Results for point defects in crystals that contain oxygen: change in volume per atom, maximum gap near the Fermi level and distance to the site's neighbours

Below: change in volume per atom, maximum gap near the Fermi level and distance to the site's neighbours for 9 point defects in crystals that contain oxygen, as calculated with PBE in Quantum ESPRESSO.

```
crystal  crystal structure                                                              defect  change in volume (%)  max. gap near the Fermi level (eV)  mean distance to neighbours (Å)
HfVO4               Pmn2_1                                           W-doped, cell of 24 atoms                   2.5                                1.22                            1.946
Mg2CdO3               Immm                                                             16.7% F                   8.3                                0.89                            2.392
SiO2                P6_322                                          Ge-doped, cell of 36 atoms                   0.6                                5.02                            1.744
VCrO4                 Cmcm                                                            16.7% Hf                   1.5                                0.62                            1.950
SrTiO3                Imma                                                             16.7% F                   2.9                                2.32                            2.167
Zr3HfO8               Pmm2                                           F-doped, cell of 24 atoms                   0.9                                3.36                            2.245
BaTiO3                 R3m  La-doped, −1% biaxial strain in the (0001) plane, cell of 35 atoms                  −2.0                                2.07                            2.772
ScBO3                 R-3c                                                             8.33% N                   1.2                                2.27                            1.444
Ga2O3                 R-3c                                                            12.5% Ge                   2.4                                1.79                            2.049
```

The distance to the site's neighbours ranged from 1.444 Å for ScBO3 with 8.33% N up to 2.772 Å for La-doped BaTiO3. The distance to the site's neighbours and the maximum gap near the Fermi level did not follow each other in any clear way here.